## Calculated formation energy, elastic constant C12 and elastic constant C13: crystals that contain mercury

The table below lists the formation energy, elastic constant C12 and elastic constant C13 of 9 crystals that contain mercury, calculated with PET-OMAD-S in UPET.

```
crystal,structure,formation energy (eV/atom),C12 (GPa),C13 (GPa)
HfCuAgHgS4,I-4,-0.6140,64.4,61.51
BaHg2AsP,P4mm,-0.3129,20.9,27.43
Zn4HgTe5,R3m,-0.3371,32.6,28.90
CaHg2Bi2,P-3m1,-0.3104,43.5,28.98
MgHgS2,P4/mmm,-0.7453,52.9,52.47
Cd2Hg3Se2S3,R3m,-0.3532,48.8,39.96
Al2HgTe4,P-42m,-0.3260,34.0,21.30
Mg2HgAsP,P3m1,-0.3598,57.9,35.84
Zn2Hg2Te3Se,R3m,-0.2723,33.5,30.89
```

The formation energy ranges from -0.7453 eV/atom for MgHgS2 to -0.2723 eV/atom for Zn2Hg2Te3Se. In most cases, the crystals whose formation energy is higher are those whose elastic constant C12 is lower. Not every pair fits. Take CaHg2Bi2 (formation energy -0.3104 eV/atom, elastic constant C12 43.5 GPa) and Zn4HgTe5 (formation energy -0.3371 eV/atom, elastic constant C12 32.6 GPa): CaHg2Bi2 has the higher formation energy, yet its elastic constant C12 is higher. Zn2Hg2Te3Se is another exception. Its formation energy of -0.2723 eV/atom is higher than the value of -0.3129 eV/atom for BaHg2AsP, yet its elastic constant C12, 33.5 GPa, is higher than that of BaHg2AsP (20.9 GPa). Calculations of this kind do not tell us whether all of these crystals can be made. Some of them exist only on paper.